**Crystals that contain sodium: maximum atomic spin moment and volume per atom**

We start from a table of 12 crystals that contain sodium. The columns give the maximum atomic spin moment and volume per atom, which were obtained from PBE+U calculations run in VASP. The mean atomic mass listed here follows from the formula and does not depend on the calculations.

```
crystal      structure  max. spin moment of an atom (μB)  volume per atom (Å³)  mean atomic mass (u)
NaFe3F10         I-42m                              4.43                 10.68                  27.2
NaTiMn2F10        Fdd2                              4.31                 14.99                  26.5
NaMnP2O7           P-1                              3.92                 12.06                  22.9
Na2FeSnO4       Pmn2_1                              3.71                 15.49                  35.6
KNaMnF6           P321                              2.98                 16.54                  25.7
KNa3Co4F12          Pm                              2.77                 12.73                  28.6
Na2Li3NiF8        C2/m                              2.33                 12.19                  19.8
Na6CrO5           Cmcm                              2.10                 12.83                  22.5
NaV2O4            Pmmn                              1.84                 12.74                  27.0
KNa2Ni2F7       I4/mmm                              1.82                 13.37                  28.0
NaV3Ni2O8           Cm                              1.82                 11.28                  30.1
Na13Ni2AgO9         P3                              1.78                 14.50                  26.7
```

- Reading down the maximum atomic spin moment column, NaFe3F10 has the largest value at 4.43 μB, and Na13Ni2AgO9 has the smallest at 1.78 μB.
- There is no obvious tendency linking mean atomic mass and maximum atomic spin moment among these crystals.
- NaTiMn2F10 and NaV2O4 are close in mean atomic mass (26.5 u and 27.0 u) and still differ clearly in maximum atomic spin moment (4.31 μB and 1.84 μB).
- The 4 crystals that contain nickel have a mean maximum atomic spin moment of 1.94 μB. For the others, the mean is 3.26 μB.